# Poisson's ratio, density and shear modulus of crystals of space group P-3m1

The Poisson's ratio, density and shear modulus of 14 crystals of space group P-3m1 were calculated with SevenNet-l3i5. The program was SevenNet 0.13.0. The results are in the table.

```
crystal	Poisson's ratio	density (g/cm³)	shear modulus (GPa)
Ag3Bi2SbTe6	0.34	7.6	17
SrCa2As2	0.29	3.4	18
SrHfI2	0.27	7.3	25
MnCrAs2	0.29	6.5	50
LaYMn2O6	0.33	5.2	56
MnPd9Pt2	0.35	12.7	59
Ba2CaTa3O9	0.34	8.1	66
TaW2N3	0.36	16.1	73
Sr3ZrTi2O9	0.26	5.0	90
HfMoN2	0.37	11.2	98
HfWN2	0.36	14.4	98
HfTiVN3	0.34	8.8	100
Zr3HfTi2N6	0.29	7.7	125
Ti7CrN8	0.28	5.4	142
```

Crystals with a higher density mostly have a higher Poisson's ratio as well. Not every pair follows the trend. Take SrHfI2 and SrCa2As2, with a density of 7.3 g/cm³ and 3.4 g/cm³. The Poisson's ratio values are 0.27 and 0.29. So the Poisson's ratio of SrHfI2 is lower, against the trend.